The table lists defect formation energy, gap between filled and empty levels and maximum shift of a host atom for 8 molybdenum vacancies in crystals that contain sulfur. All values were calculated with rVV10 in the unnamed plane-wave code.

```
crystal,crystal structure,defect,defect formation energy (eV),gap between filled and empty levels (eV),max. shift of a host atom (Å)
MoSeS,Pnma,"Mo vacancy, cell of 23 atoms",4.865,0.069,0.55
WMoSe2S2,Pm,"Mo vacancy (site 2 of 2), cell of 23 atoms",4.886,0.019,0.46
WMo3Te5S3,Cm,"Mo vacancy (site 1 of 3), cell of 23 atoms",3.271,0.000,0.44
W2Mo2TeS7,P3m1,"Mo vacancy (site 1 of 2), cell of 35 atoms",5.475,0.344,0.35
Mo2TeSeS2,P3m1,"Mo vacancy (site 4 of 4), cell of 35 atoms",4.812,0.000,0.22
W2Mo2Se3S5,P3m1,"Mo vacancy (site 2 of 2), cell of 35 atoms",5.039,0.000,0.18
WMoTe3S,P3m1,"Mo vacancy, cell of 23 atoms",3.175,0.000,0.17
Mo2SeS3,Pm,"Mo vacancy (next to 4 S and 2 Se), cell of 35 atoms",5.933,0.120,0.12
```

Crystals with a higher defect formation energy mostly have a larger gap between filled and empty levels as well. One exception involves the Mo vacancy in W2Mo2Se3S5 and the Mo vacancy in MoSeS. Of the two, the Mo vacancy in W2Mo2Se3S5 has the higher defect formation energy, 5.039 eV to 4.865 eV. Its gap between filled and empty levels, at 0.000 eV, is smaller than the 0.069 eV of the Mo vacancy in MoSeS. The defects are neutral. Their energies are for atoms exchanged with the pure elements.